How crystals that contain selenium compare in elastic constant C12, volume per atom and Debye temperature

Each of the 7 crystals that contain selenium in this table comes with its elastic constant C12, volume per atom and Debye temperature, as calculated with PBE in VASP 6.6.1.

| crystal | structure | C12 (GPa) | volume per atom (Å³) | elastic Debye temperature (K) |
|---|---|---|---|---|
| RuSe2 | Pa-3 | 55.75 | 18.0 | 431.6 |
| Mg2SeS | P-4m2 | 27.18 | 24.9 | 297.4 |
| Cr2CdSe4 | spinel | 55.04 | 22.9 | 251.1 |
| MgZnSe2 | P6_3mc | 38.73 | 25.3 | 250.8 |
| MgPb3Se4 | R-3m | 33.16 | 27.7 | 206.4 |
| CdSe | wurtzite | 37.40 | 29.8 | 179.3 |
| HgSe | zinc blende | 37.80 | 30.8 | 145.1 |

Crystals with a larger volume per atom tend to have a lower Debye temperature, though not in every case. Not every crystal fits. Mg2SeS has a volume per atom of 24.9 Å³ and Cr2CdSe4 one of 22.9 Å³, so the volume per atom of Mg2SeS is larger. Yet the Debye temperature of Mg2SeS is higher: 297.4 K against 251.1 K. No crystal in the table exceeds the volume per atom of HgSe, at 30.8 Å³, and none falls below that of RuSe2, at 18.0 Å³.